## Calculated mean nearest-neighbour distance and surface energy: films that contain antimony

The table lists mean nearest-neighbour distance and surface energy for 20 films that contain antimony. All values were calculated with PET-OMat-S in UPET.

\begin{tabular}{lrrrr}
\hline
crystal & crystal structure & film & mean nearest-neighbour distance (Å) & surface energy (J/m²) \\
\hline
CuSbS2(100) & Pnma & 15.0 Å & 2.36 & 0.37 \\
AlIn2Sb2N(11-20) & P3m1 & 8.3 Å & 2.37 & 0.13 \\
InNi2Sb(100) & Pmn2\_1 & 3.8 Å & 2.44 & 0.78 \\
AlGa2SbAs2(100) & Imm2 & 4.1 Å & 2.47 & 0.45 \\
AlGaSbAs(11-20) & R3m & 4.2 Å & 2.49 & 0.44 \\
In2Ni3Sb2(001) & C2/m & 9.9 Å & 2.54 & 0.59 \\
NiPdBiSb(11-20) & P3m1 & 4.1 Å & 2.55 & 0.52 \\
NiSb(10-10) & NiAs type & 13.8 Å & 2.55 & 0.89 \\
FeSb(11-20) & NiAs type & 6.0 Å & 2.56 & 1.12 \\
AlInSbAs(110) & P222\_1 & 8.8 Å & 2.58 & 0.43 \\
In3SbP2(010) & Imm2 & 6.5 Å & 2.62 & 0.57 \\
In2SbAs(11-20) & P3m1 & 4.5 Å & 2.68 & 0.29 \\
AlGa2Sb3(010) & Imm2 & 6.5 Å & 2.68 & 0.46 \\
Ga4InSb5(11-20) & R3m & 6.7 Å & 2.70 & 0.42 \\
HfZnSb2(11-20) & R3m & 4.5 Å & 2.71 & 0.21 \\
Y2AlRe2Sb(010) & Amm2 & 8.4 Å & 2.71 & 1.61 \\
GaInSb2(11-20) & P3m1 & 9.1 Å & 2.73 & 0.32 \\
AlIn2Sb3(11-20) & P3m1 & 6.8 Å & 2.78 & 0.40 \\
AlIn4Sb5(11-20) & R3m & 6.8 Å & 2.81 & 0.38 \\
SrHfSb2(11-20) & R-3m & 6.3 Å & 2.97 & 0.72 \\
\hline
\end{tabular}

Of the crystals in the table, SrHfSb2(11-20) has the largest mean nearest-neighbour distance, at 2.97 Å. The smallest mean nearest-neighbour distance belongs to CuSbS2(100), at 2.36 Å. The mean nearest-neighbour distance does not follow the surface energy in any clear way here.